# Computed volume per atom and density for crystals of three elements

We calculate the volume per atom and density of 15 crystals of three elements with MACE-MPA-0, using MACE 0.3.16, and collect the values in the table below. Unlike the other columns, the mean atomic mass requires no calculation beyond the formula.

| crystal | structure | volume per atom (Å³) | mean atomic mass (u) | density (g/cm³) |
|---|---|---|---|---|
| Cs4TeS | R-3m | 52.4 | 115.22 | 3.65 |
| CdPbSe2 | I4/mcm | 26.2 | 119.39 | 7.56 |
| Mg3SnSe4 | Pm-3m | 22.9 | 63.44 | 4.59 |
| CaVO3 | Cmcm | 17.6 | 27.80 | 2.63 |
| TiTaSi2 | Pmc2_1 | 15.0 | 71.25 | 7.90 |
| LuYO3 | cubic perovskite | 14.8 | 62.37 | 7.02 |
| WMoO6 | Fm-3m | 14.3 | 46.97 | 5.45 |
| Fe3Co4Pt | Cmmm | 12.2 | 74.79 | 10.17 |
| Si3Ge2C5 | R3m | 11.7 | 28.96 | 4.11 |
| CuSnO3 | Pca2_1 | 11.3 | 46.05 | 6.77 |
| NiWO4 | P2/c | 11.3 | 51.09 | 7.52 |
| Al2SiO5 | Pnnm | 11.1 | 20.26 | 3.04 |
| AlNi6Si | P4/mmm | 11.0 | 50.90 | 7.66 |
| Ge3SnO8 | Pmmm | 10.5 | 38.72 | 6.13 |
| ScAlO3 | R-3c | 9.6 | 23.99 | 4.13 |

The table shows a tendency for the volume per atom to increase along with the mean atomic mass. The tendency does not hold between NiWO4 and CaVO3: the mean atomic mass is 51.09 u for NiWO4 and 27.80 u for CaVO3, but the volume per atom is 11.3 Å³ for NiWO4 and 17.6 Å³ for CaVO3, so NiWO4 has the smaller volume per atom. The largest volume per atom belongs to Cs4TeS (52.4 Å³), the smallest to ScAlO3 (9.6 Å³).